# Table of density, maximum zone-centre phonon frequency without LO shift and minimum optical phonon frequency for crystals that contain niobium

This table holds density, maximum zone-centre phonon frequency without LO shift and minimum optical phonon frequency for 16 crystals that contain niobium. The values come from MACE-MPA-0 calculations in MACE.

| crystal | structure | density (g/cm³) | max. phonon at Γ, no LO shift (cm⁻¹) | min. optical phonon at Γ (cm⁻¹) |
|---|---|---|---|---|
| ScNbH2 | Pmmm | 5.03 | 1338.06 | 123.0 |
| Na2TaNbO6 | Fm-3m | 5.41 | 931.51 | −116.8 |
| LaNbAl2O7 | Cmcm | 4.86 | 844.84 | −162.5 |
| Ba2YNbO6 | P4/mmm | 5.78 | 752.19 | −285.8 |
| NbVN2 | Pmma | 7.31 | 662.48 | 71.8 |
| NbAlPb2O6 | P4/mmm | 8.17 | 655.44 | −99.8 |
| Ti2TaNbO8 | C222 | 5.51 | 653.72 | 43.7 |
| Zr2TiNbO8 | P-4m2 | 5.59 | 632.91 | −136.4 |
| TaNbN2 | Amm2 | 11.49 | 630.52 | 96.3 |
| TaNb3O8 | Cmmm | 6.67 | 627.71 | 42.1 |
| Nb2GaC | P6_3/mmc | 7.52 | 508.67 | 79.1 |
| Hf2NbCr2N5 | R3m | 9.98 | 480.18 | 79.9 |
| SrNbSeO2 | P4/mmm | 5.47 | 367.43 | −120.2 |
| NbNi2Ge | Pmmn | 8.65 | 282.01 | 71.2 |
| NbCo4Mo | C2/m | 9.21 | 213.32 | 40.2 |
| Nb2CuRu | P4/mmm | 9.24 | 176.23 | 67.4 |

Where the maximum zone-centre phonon frequency without LO shift is higher, the density is mostly lower. Compare NbAlPb2O6 and SrNbSeO2: the maximum zone-centre phonon frequency without LO shift is 655.44 cm⁻¹ against 367.43 cm⁻¹, the density 8.17 g/cm³ against 5.47 g/cm³, so NbAlPb2O6 combines a higher maximum zone-centre phonon frequency without LO shift with a density that is higher.

A negative frequency in the table denotes an imaginary mode, so the structure is not stable in this form.